**Band gap and formation energy across a set of crystals that contain caesium**

For 7 crystals that contain caesium, we calculated the band gap and formation energy with r2SCAN in VASP, and the results are listed in the table. Unlike the other columns, the mean atomic mass needs no calculation, since the formula alone fixes it.

| crystal | band gap (eV) | formation energy (eV/atom) | mean atomic mass (u) |
|---|---|---|---|
| Cs2Al2As2O7 (Imm2) | 4.04 | -2.36 | 44.7 |
| Cs2PtBr3F3 (Fmm2) | 1.75 | -1.82 | 84.2 |
| Cs4CdPb3Br12 (Im-3m) | 1.99 | -1.59 | 111.2 |
| CsTlCl3 (cubic perovskite) | 0.00 | -1.52 | 88.7 |
| Cs2AuSbI6 (P4/mmm) | 0.00 | -0.99 | 134.6 |
| CsS2O6 (Fd-3m) | 0.00 | -0.72 | 32.6 |
| CsInMoS4 (F-43m) | 0.99 | -0.58 | 67.4 |

Compare band gap and formation energy and you find that the larger the band gap, the lower the formation energy, in most but not all cases. The tendency does not hold everywhere. Take CsInMoS4 and CsTlCl3: CsInMoS4 has the larger band gap, 0.99 eV against 0.00 eV, but its formation energy of -0.58 eV/atom is higher than the -1.52 eV/atom of CsTlCl3.